# Computed mean nearest-neighbour distance, maximum zone-centre phonon frequency without LO shift and band gap of crystals of space group R3m

Calculations with r2SCAN+rVV10 in VASP 6.6.1 supplied the mean nearest-neighbour distance, maximum zone-centre phonon frequency without LO shift and band gap shown here for 15 crystals of space group R3m.

```
crystal	mean nearest-neighbour distance (Å)	max. phonon at Γ, no LO shift (cm⁻¹)	band gap (eV)
SiSnC2	1.8225	876	0.000
ScInAsCl	2.6223	376	1.456
PtSiSnC	2.0929	768	0.000
MoSeS	2.4485	439	0.934
ScInTeSe2	2.7589	265	0.576
TaSiC2	1.7777	824	0.000
MoSe2	2.5306	352	0.999
GeS	2.5179	234	0.512
MoS2	2.4035	469	1.023
InSbTe2S	2.8940	204	0.489
GaInTe2	2.6853	249	0.498
GeSb2Te4	2.9698	183	0.266
InBSbP	2.1936	685	0.631
MoAsBr	2.5695	315	0.623
ScAsTeSe2	2.7287	269	0.433
```

- Crystals with a higher maximum zone-centre phonon frequency without LO shift mostly have a smaller mean nearest-neighbour distance, though there are exceptions.
- Consider ScInAsCl and GeS. Although the maximum zone-centre phonon frequency without LO shift of ScInAsCl is higher (376 cm⁻¹ against 234 cm⁻¹), its mean nearest-neighbour distance is larger: 2.6223 Å against 2.5179 Å.
- Splitting the table, the 3 crystals that contain silicon average 823 cm⁻¹ in maximum zone-centre phonon frequency without LO shift, while the others average 337 cm⁻¹.